# Gap between filled and empty levels and maximum atomic spin moment for a set of point defects in crystals that contain tin

The following table gathers 7 point defects in crystals that contain tin, together with their gap between filled and empty levels and maximum atomic spin moment as calculated at the PBEsol level in GPAW. Before these calculations, all structures were relaxed with a different method, r2SCAN.

| crystal | crystal structure | defect | gap between filled and empty levels (eV) | max. spin moment of an atom (μB) |
|---|---|---|---|---|
| SnSiO4 | Cmmm | 6.25% N | 0.929 | 0.32 |
| Si2Ge3SnN8 | Pm | 6.25% C | 0.279 | 0.23 |
| BeAg2SnS4 | I-4 | V-doped, cell of 32 atoms | 0.000 | 0.99 |
| Cu2ZnSnSe4 | I-4 | W-doped, cell of 40 atoms | 0.000 | 1.11 |
| HfSi2SnO8 | I-4m2 | 25% In | 0.000 | 0.06 |
| TiSnS4 | I-4 | In-doped, cell of 30 atoms | 0.000 | 0.09 |
| SnSb2Te4 | – | Ti-doped, sheet, cell of 28 atoms | 0.000 | 0.71 |

If you compare the maximum atomic spin moment with the gap between filled and empty levels, you will not find a consistent pattern in this table. Averaged over the 3 crystals that contain silicon, the maximum atomic spin moment comes to 0.20 μB, compared with 0.72 μB for the rest of the table. The maximum atomic spin moment is largest for W-doped Cu2ZnSnSe4, at 1.11 μB, and smallest for HfSi2SnO8 with 25% In, at 0.06 μB.